### Calculated distance to the site's neighbours and density of states near the Fermi level for silicon-doped crystals

I calculated the distance to the site's neighbours and density of states near the Fermi level of 10 silicon-doped crystals with r2SCAN in the unnamed plane-wave code, and the results are in the table below.

```
crystal   crystal structure                      defect  mean distance to neighbours (Å)  DOS within 0.4 eV of the Fermi level (states/eV per atom)
Cu2GeSe3               Imm2  Si-doped, cell of 30 atoms                             2.33                                                       0.17
V3Ge                  Pm-3n  Si-doped, cell of 32 atoms                             2.61                                                       1.19
Nb2GaC             P6_3/mmc  Si-doped, cell of 32 atoms                             2.96                                                       0.39
Ti2GaN             P6_3/mmc  Si-doped, cell of 32 atoms                             2.86                                                       0.42
Nb4C3                  R-3m  Si-doped, cell of 28 atoms                             2.42                                                       0.36
AlAs              NiAs type  Si-doped, cell of 72 atoms                             2.59                                                       0.21
Ba6Bi3O2             I4/mmm  Si-doped, cell of 33 atoms                             3.58                                                       0.65
GaInSe3                 R32  Si-doped, cell of 30 atoms                             2.56                                                       0.17
TiAl                 P4/mmm  Si-doped, cell of 32 atoms                             2.79                                                       0.76
SrCu2Sb2               Cmme  Si-doped, cell of 30 atoms                             2.37                                                       0.29
```

As a rule, a larger distance to the site's neighbours goes with a higher density of states near the Fermi level in this table, with some exceptions. Si-doped Nb2GaC and Si-doped V3Ge go against this. The distance to the site's neighbours of Si-doped Nb2GaC is larger (2.96 Å against 2.61 Å), but its density of states near the Fermi level is lower than that of Si-doped V3Ge (0.39 states/eV per atom against 1.19 states/eV per atom). The same happens with Si-doped AlAs and Si-doped Nb4C3. Although Si-doped AlAs has a larger distance to the site's neighbours than Si-doped Nb4C3 (2.59 Å versus 2.42 Å), it has a density of states near the Fermi level of 0.21 states/eV per atom, which is lower than the 0.36 states/eV per atom found for Si-doped Nb4C3.